The following table gathers 12 films that contain indium, together with their surface energy, mean nearest-neighbour distance, minimum direct gap and ionisation energy as calculated at the PBE level in CP2K 2026.2.

```
crystal         crystal structure    film  surface energy (J/m²)  mean nearest-neighbour distance (Å)  minimum direct gap (eV)  ionisation energy (eV)
GaInAsP(11-20)               P3m1   4.1 Å                  0.337                                 2.41                      1.8                     5.4
In2O3(0001)                  R-3c   7.3 Å                  0.990                                 2.10                      1.4                     6.7
AgInTe2(110)                I-42d   9.3 Å                  0.230                                 2.79                      1.0                     5.2
In3SbAsP(010)                Imm2   4.4 Å                  0.343                                 2.62                      1.0                     4.8
InCuSe2(110)                I-42d   6.2 Å                  0.311                                 2.45                      0.9                     5.2
GaInAs2(11-20)                R3m   8.3 Å                  0.445                                 2.53                      0.9                     4.8
InAs(110)             zinc blende   6.6 Å                  0.476                                 2.68                      0.8                     4.9
InP(10-10)               wurtzite  14.4 Å                  0.519                                 2.56                      0.8                     5.3
InSb(110)             zinc blende   9.3 Å                  0.344                                 2.87                      0.7                     4.6
In3Sb2As(010)                Imm2   6.8 Å                  0.389                                 2.77                      0.6                     4.7
InN(10-10)               wurtzite   9.2 Å                  1.170                                 2.13                      0.4                     5.2
GaInSbP(11-20)                R3m   6.4 Å                  0.328                                 2.55                      0.3                     4.9
```

If you plot the mean nearest-neighbour distance against the ionisation energy, most points follow a falling trend, so a higher ionisation energy usually means a smaller mean nearest-neighbour distance. You can see an exception in AgInTe2(110) and GaInAs2(11-20): AgInTe2(110) has the higher ionisation energy of the two, 5.2 eV compared with 4.8 eV, and still its mean nearest-neighbour distance (2.79 Å) is larger than that of GaInAs2(11-20) (2.53 Å). As for the mean nearest-neighbour distance, the two ends of the range are marked by InSb(110) with 2.87 Å and by In2O3(0001) with 2.10 Å.